We calculated the shear modulus and formation energy of 15 crystals that contain oxygen with MACE-MPA-0+D3(BJ) in MACE. The table reports the results.

| crystal | shear modulus (GPa) | formation energy (eV/atom) |
|---|---|---|
| BaSrHf2O6 (Cmcm) | 91.9 | -3.624 |
| Sr2HfTiO6 (P4/mmm) | 105.9 | -3.485 |
| LaScAl2O6 (P-3m1) | 63.4 | -3.331 |
| Ba3Ti2SnO9 (Amm2) | 80.2 | -3.027 |
| HfGeO4 (P2_12_12) | 78.8 | -2.752 |
| Al2GaInO6 (P-3m1) | 91.9 | -2.549 |
| Lu4S5O (C2) | 29.7 | -2.389 |
| HfIn4Si2GeO14 (Cm) | 45.6 | -2.361 |
| Li2NbSbO6 (R-3) | 93.6 | -2.290 |
| Hf2GeN2O3 (Cmc2_1) | 67.1 | -2.189 |
| Y2Cu2SeSO2 (Imma) | 33.8 | -2.090 |
| AlGaBi2O6 (R-3) | 72.0 | -2.024 |
| LuBiS2O (P4/nmm) | 23.1 | -1.876 |
| SnCO4 (I-4) | 12.9 | -1.387 |
| Li3NO4 (Pnma) | 37.3 | -1.361 |

The shear modulus mostly falls as the formation energy rises. One exception is Li2NbSbO6. Its formation energy of -2.290 eV/atom exceeds the -3.331 eV/atom of LaScAl2O6, but its shear modulus (93.6 GPa) is higher than that of LaScAl2O6 (63.4 GPa). The formation energy ranges from -3.624 eV/atom for BaSrHf2O6 to -1.361 eV/atom for Li3NO4. For the 5 crystals that contain hafnium, the mean formation energy is -2.882 eV/atom. It is -2.232 eV/atom for all other crystals.